# Table of net spin moment per atom and volume per atom, crystals of three elements

Calculated values of net spin moment per atom and volume per atom for 7 crystals of three elements follow. Method: r2SCAN. Program: VASP. Mean atomic mass is taken from the formula, not from the calculations.

| crystal | net moment per atom (μB) | mean atomic mass (u) | volume per atom (Å³) |
|---|---|---|---|
| K2NiO2 (I4/mmm) | 0.40 | 33.78 | 19.660 |
| NbCrO4 (Cmcm) | 0.50 | 34.82 | 12.553 |
| SrMn7O12 (Im-3) | 1.35 | 33.21 | 10.141 |
| GaFeO3 (cubic perovskite) | 0.61 | 34.71 | 10.279 |
| Mn3ZnTe4 (P-43m) | 1.88 | 92.57 | 31.375 |
| Cs2MnSe2 (Ibam) | 1.00 | 95.74 | 37.332 |
| Co4NiGe (P-6m2) | 1.16 | 61.18 | 11.289 |

For Cs2MnSe2 the volume per atom is 37.332 Å³, the largest volume per atom listed. For SrMn7O12 it is 10.141 Å³, the smallest volume per atom listed. Where the mean atomic mass is higher, the volume per atom is usually larger too. Compare Co4NiGe and K2NiO2: mean atomic mass 61.18 u against 33.78 u, volume per atom 11.289 Å³ against 19.660 Å³. Despite the higher mean atomic mass, Co4NiGe has the smaller volume per atom.